**Table of transverse speed of sound, Fermi velocity and bulk modulus for crystals that contain selenium**

Calculations with LDA, performed in CP2K 2026.2, yield the transverse speed of sound, Fermi velocity and bulk modulus of the 8 crystals that contain selenium listed below.

\begin{tabular}{lrrr}
\hline
crystal & transverse speed of sound (km/s) & mean Fermi velocity (×10⁵ m/s) & bulk modulus (GPa) \\
\hline
Hg2SeS (R-3m) & 1.603 & 6.11 & 83 \\
ZnGeSe2 (R-3m) & 2.366 & 6.23 & 77 \\
NiSe (zinc blende) & 1.399 & 5.58 & 115 \\
LaSe (rock salt) & 2.201 & 8.41 & 84 \\
ZnSnTeSe (P4/mmm) & 2.054 & 7.36 & 62 \\
CuSe (zinc blende) & 1.377 & 5.61 & 87 \\
CdSnTeSe (P4/mmm) & 2.002 & 7.11 & 60 \\
MgHgTeSe (P4/mmm) & 2.006 & 7.75 & 64 \\
\hline
\end{tabular}

A higher transverse speed of sound goes, as a rule, with a higher Fermi velocity. The tendency does not hold for ZnGeSe2 and MgHgTeSe. With a transverse speed of sound of 2.366 km/s, ZnGeSe2 exceeds MgHgTeSe (2.006 km/s), but the Fermi velocity of ZnGeSe2, 6.23 ×10⁵ m/s, is lower than that of MgHgTeSe, 7.75 ×10⁵ m/s.